This entry covers 8 crystals with the half-Heusler structure. Their shear modulus and transverse speed of sound come from MACE-MPA-0 calculations run in MACE.

| crystal | shear modulus (GPa) | transverse speed of sound (km/s) |
|---|---|---|
| YAlAu | 21 | 1.716 |
| PtMoSi | 19 | 1.331 |
| PtIrSi | 86 | 2.383 |
| TiRuTe | 50 | 2.536 |
| CaLiBi | 14 | 1.727 |
| NiMoSi | 49 | 2.647 |
| PdMoSi | 46 | 2.437 |
| PdPtSi | 49 | 2.045 |

NiMoSi has the highest transverse speed of sound in the table, at 2.647 km/s, and PtMoSi the lowest, at 1.331 km/s. In general, where the shear modulus is higher, the transverse speed of sound is higher too, with some exceptions. It does not hold for PtIrSi and NiMoSi. Here the crystal with the higher shear modulus, PtIrSi (86 GPa against 49 GPa), is also the one whose transverse speed of sound is lower (2.383 km/s against 2.647 km/s). In the series NiMoSi 2.647 km/s, PdMoSi 2.437 km/s, PtMoSi 1.331 km/s, only one element changes, moving down its group, and the transverse speed of sound goes down at every step.